For 9 point defects in crystals that contain indium, the density of states near the Fermi level and distance to the site's neighbours were calculated with PBE using VASP 6.6.1. The results are collected in the following table.

| crystal | crystal structure | defect | DOS within 0.4 eV of the Fermi level (states/eV per atom) | mean distance to neighbours (Å) |
|---|---|---|---|---|
| InBP2 | R3m | S-doped, −1% biaxial strain in the (0001) plane, cell of 28 atoms | 0.164 | 2.451 |
| Mg5In2 | C2/m | 25% Ga | 0.375 | 2.969 |
| LuInAu2 | Heusler | 12.5% Sc | 0.377 | 2.921 |
| KIn4 | I4/mmm | Cs-doped, cell of 25 atoms | 0.378 | 3.967 |
| CaAl2InAs | P3m1 | Pb-doped, cell of 30 atoms | 0.396 | 2.934 |
| InBi | P4/nmm | 6.25% Sn, +0.5% biaxial strain in the (001) plane | 0.407 | 3.202 |
| AlInSbAs | R3m | 14.3% Se | 0.434 | 2.861 |
| SrZrIn6 | P4/mmm | 4.17% Al | 0.500 | 3.252 |
| Zr2InCo2 | P4/mbm | 25% Na | 1.016 | 2.856 |

The distance to the site's neighbours and the density of states near the Fermi level do not appear to be related in any clear way here. The highest density of states near the Fermi level in the table belongs to Zr2InCo2 with 25% Na, at 1.016 states/eV per atom. The lowest belongs to S-doped InBP2, at 0.164 states/eV per atom.